### Crystals that contain thallium: computed effective electron mass and mean nearest-neighbour distance

Using Quantum ESPRESSO at the PBEsol level, we obtain the effective electron mass and mean nearest-neighbour distance of 13 crystals that contain thallium, listed in the table.

| crystal | structure | electron mass (mₑ) | mean nearest-neighbour distance (Å) |
|---|---|---|---|
| TlI | CsCl type | 0.3 | 3.577 |
| InTl2I3 | Cmmm | 0.3 | 3.562 |
| KTlI2 | P-3m1 | 0.3 | 3.471 |
| TlI | rock salt | 0.3 | 3.435 |
| TlCl | rock salt | 0.3 | 3.159 |
| CaTlBr3 | cubic perovskite | 0.4 | 3.009 |
| Tl3BiCl6 | Fm-3m | 0.7 | 2.957 |
| TlBiBr4 | Cmmm | 0.4 | 2.903 |
| Y2Tl2TeS3 | Cm | 1.1 | 2.873 |
| NaZn2TlF6 | Pmm2 | 0.6 | 2.145 |
| VTlO3 | R-3 | 4.0 | 1.780 |
| V2InTlO6 | R3 | 3.2 | 1.771 |
| TlNO3 | R3m | 1.6 | 1.593 |

Crystals with a larger effective electron mass mostly have a smaller mean nearest-neighbour distance. A comparison of VTlO3 and TlNO3 runs against this tendency. VTlO3 has the larger effective electron mass of the two (4.0 mₑ against 1.6 mₑ), while its mean nearest-neighbour distance (1.780 Å) is larger than that of TlNO3 (1.593 Å). Among the crystals, TlI (CsCl type) reaches the largest mean nearest-neighbour distance with 3.577 Å, while TlNO3 shows the smallest mean nearest-neighbour distance with 1.593 Å.